This data set lists the distance to the site's neighbours and change in volume per atom of 13 point defects in crystals that contain barium. All values were calculated with PBEsol in GPAW 26.7.0.

| crystal | crystal structure | defect | mean distance to neighbours (Å) | change in volume (%) |
|---|---|---|---|---|
| BaFe2PbO6 | P4/mmm | 16.7% F | 2.19 | 3.1 |
| BaSn2 | P-3m1 | 16.7% Cs | 3.58 | 2.6 |
| BaS | I4/mmm | 12.5% Sb, +1% biaxial strain in the (001) plane | 3.32 | 1.7 |
| BaPtSi3 | I4mm | Cs-doped, cell of 25 atoms | 3.38 | 0.8 |
| Ba3Zr2O7 | I4/mmm | F-doped, cell of 24 atoms | 2.32 | 0.5 |
| BaSrNb2O6 | P4/mmm | 8.33% N | 1.98 | 0.2 |
| Ba2CuO3 | Immm | 16.7% N | 1.96 | 0.1 |
| BaZrS3 | Pnma | 8.33% Cl | 2.64 | 0.1 |
| Ba3CdF8 | Pm | K-doped, cell of 24 atoms | 2.83 | −0.3 |
| BaAl2In2 | Imm2 | 25% Si | 2.77 | −0.7 |
| BaTeSe | Cc | 12.5% Cl | 3.04 | −2.0 |
| BaSrSi4 | P2/m | La-doped, cell of 24 atoms | 3.14 | −2.8 |
| BaN2 | C2/c | 25% Zr | 2.52 | −12.8 |

Across these entries, change in volume per atom does not follow distance to the site's neighbours in any obvious way. Splitting the table, the 4 crystals that contain oxygen average 2.11 Å in distance to the site's neighbours, and the remainder 3.02 Å. The values of distance to the site's neighbours span from 1.96 Å (Ba2CuO3 with 16.7% N) up to 3.58 Å (BaSn2 with 16.7% Cs).